Computed elastic constant C44 and Debye temperature of selected crystals that contain germanium

This table gives the elastic constant C44 and Debye temperature of 15 crystals that contain germanium, as obtained from PET-OMat-S calculations carried out in UPET 0.3.1.

```
crystal              C44 (GPa)  elastic Debye temperature (K)
Zn2AuPtGe2 (R3m)           9.5                            141
Ca3GeP (Pm-3m)            15.8                            321
MgNi4Ge (P-6m2)           16.0                            330
CdNi2Ag2Ge (P-6m2)        21.6                            247
GeSn (P3m1)               22.0                            230
GeSnTeS (R3m)             23.2                            197
Ca3GeN (Pm-3m)            37.9                            406
SiGe4Sn3 (P-43m)          38.6                            268
MnZnGe (P4/nmm)           39.4                            358
Ti3Ge (Pm-3n)             40.5                            382
Ge8Te4SeS3 (R-3m)         46.6                            260
LiFe3Co3Ge4 (R3m)         52.7                            429
Si11GeC2 (R3m)            55.5                            584
TiNi6Si3Ge3 (P-6m2)       81.8                            460
WSiGe (I4mm)             142.5                            483
```

The Debye temperature ranges from 141 K for Zn2AuPtGe2 to 584 K for Si11GeC2. In most cases, a higher elastic constant C44 goes together with a higher Debye temperature. GeSnTeS is an exception to this trend: its elastic constant C44 is higher than that of Ca3GeP (23.2 GPa against 15.8 GPa), yet its Debye temperature is lower (197 K against 321 K). If the table is split into the 4 crystals that contain silicon and the others, the mean Debye temperature is 449 K for the first group and 300 K for the second.